In this example, GPAW 26.7.0 and HSE06@PBE were used to calculate the band gap, ionisation energy and electron affinity for 10 films with (001) faces, and the results are collected in the table below. Before these calculations, the crystal structures had been relaxed with PBE.

```
crystal	crystal structure	film	band gap (eV)	ionisation energy (eV)	electron affinity (eV)
Si3GeO8(001)	Immm	9.2 Å	3.96	8.865	4.9
PtSiS(001)	P2_13	11.7 Å	1.15	6.022	4.9
AgBr(001)	rock salt	5.8 Å	2.56	6.714	4.2
SiO2(001)	P4_32_12	8.8 Å	5.48	9.500	4.0
SiGe4(001)	C2/m	16.5 Å, H-capped	1.41	4.902	3.5
ZrGeO4(001)	I4_1/a	5.3 Å	5.29	8.692	3.4
Ge(001)	P4_32_12	3.6 Å, H-capped	3.50	6.212	2.7
NaSb(001)	P2_1/c	16.7 Å	1.15	3.763	2.6
Mg4ZnO5(001)	Immm	22.6 Å	3.45	5.980	2.5
BaWO4(001)	I4_1/a	9.7 Å	6.26	8.161	1.9
```

One trend stands out: when the band gap is larger, the ionisation energy is in most cases higher too. Exceptions do occur, such as BaWO4(001) compared with Si3GeO8(001). With 6.26 eV against 3.96 eV, BaWO4(001) has the larger band gap, but its ionisation energy (8.161 eV) is lower than that of Si3GeO8(001) (8.865 eV). The 5 crystals that contain oxygen have a mean band gap of 4.89 eV. For the others, the mean is 1.95 eV.